**A comparison of formation energy, longitudinal speed of sound and maximum zone-centre phonon frequency without LO shift across crystals that contain manganese**

The following table gives calculated values of formation energy, longitudinal speed of sound and maximum zone-centre phonon frequency without LO shift for 13 crystals that contain manganese. All values were obtained with SevenNet-0 in SevenNet.

| crystal | formation energy (eV/atom) | longitudinal speed of sound (km/s) | max. phonon at Γ, no LO shift (cm⁻¹) |
|---|---|---|---|
| MnSn3Te4 (Pm-3m) | −0.171 | 2.8 | 62.4 |
| MnFe2Ni2Pt3 (Pmm2) | −0.114 | 3.6 | 198.8 |
| MnCuTe2 (R-3m) | −0.062 | 3.7 | 170.1 |
| MnCoNiPd (Pmm2) | 0.029 | 4.1 | 225.0 |
| MnCr2As3 (P-3m1) | −0.259 | 4.1 | 233.7 |
| MnCr4FeS8 (F-43m) | −0.654 | 4.5 | 332.6 |
| Mn2FeIr (Heusler) | −0.084 | 4.7 | 206.5 |
| Nb2Mn (P-3m1) | 0.051 | 4.8 | 204.1 |
| MnZn4S5 (P6_3mc) | −0.758 | 5.1 | 299.2 |
| TaMnAlRu (F-43m) | −0.554 | 5.1 | 305.2 |
| TaMnMoP3 (R3) | −0.644 | 5.3 | 336.4 |
| Mn2Mo (P6_3/mmc) | −0.120 | 5.6 | 296.5 |
| MnFe2CoB2 (Cm) | −0.351 | 6.3 | 571.9 |

Of the crystals listed, Nb2Mn has the highest formation energy, at 0.051 eV/atom, and MnZn4S5 the lowest formation energy, at −0.758 eV/atom. Crystals with a higher maximum zone-centre phonon frequency without LO shift tend, on the whole, to have a lower formation energy. One departure concerns MnCoNiPd and MnSn3Te4. With a maximum zone-centre phonon frequency without LO shift of 225.0 cm⁻¹, MnCoNiPd exceeds MnSn3Te4 (62.4 cm⁻¹), while its formation energy, at 0.029 eV/atom, is higher than that of MnSn3Te4, at −0.171 eV/atom.